Here we have 12 films that contain magnesium. For each one, the electron affinity, ionisation energy and minimum direct gap were calculated with PBE in CP2K 2026.2. One point on the geometry. The structures come from an earlier relaxation with r2SCAN.

```
crystal          crystal structure    film  electron affinity (eV)  ionisation energy (eV)  minimum direct gap (eV)
Mg4Zn3O7(100)                 C2/m   9.5 Å                    2.73                   4.341                     2.45
MgSiN2(11-20)                 R-3m   7.1 Å                    2.92                   4.280                     1.36
LiMgAs(110)           half-Heusler   4.4 Å                    3.00                   4.665                     1.77
KMgBi(100)                  P4/nmm  12.2 Å                    3.14                   3.534                     0.40
Sr2MgWO6(100)                 I4/m   8.3 Å                    3.53                   5.410                     1.88
MgTiO3(001)                   C2/m  19.1 Å                    3.73                   6.556                     2.84
CaMg2Sb2(10-11)              P-3m1   7.1 Å                    3.82                   4.980                     1.16
MgTi2O5(001)                  Cmcm  10.0 Å                    3.94                   6.153                     2.59
MgCdHg3S5(100)                Imm2   4.1 Å                    4.14                   5.752                     1.61
MgC2(001)                   I4/mmm   8.4 Å                    4.25                   6.964                     2.84
MgCdS2(11-20)                 R-3m  15.2 Å                    4.35                   5.178                     0.83
MgCd2S3(010)                  Imm2  18.4 Å                    4.41                   6.322                     1.91
```

The ionisation energy and the minimum direct gap tend to move together. A higher ionisation energy usually comes with a larger minimum direct gap. There can be exceptions. MgCdHg3S5(100) and Mg4Zn3O7(100) break the pattern. The ionisation energy of MgCdHg3S5(100) is higher: 5.752 eV against 4.341 eV. But its minimum direct gap is smaller: 1.61 eV against 2.45 eV. Mg4Zn3O7(100) and MgSiN2(11-20) almost match in ionisation energy: 4.341 eV against 4.280 eV. In minimum direct gap they differ clearly: 2.45 eV against 1.36 eV.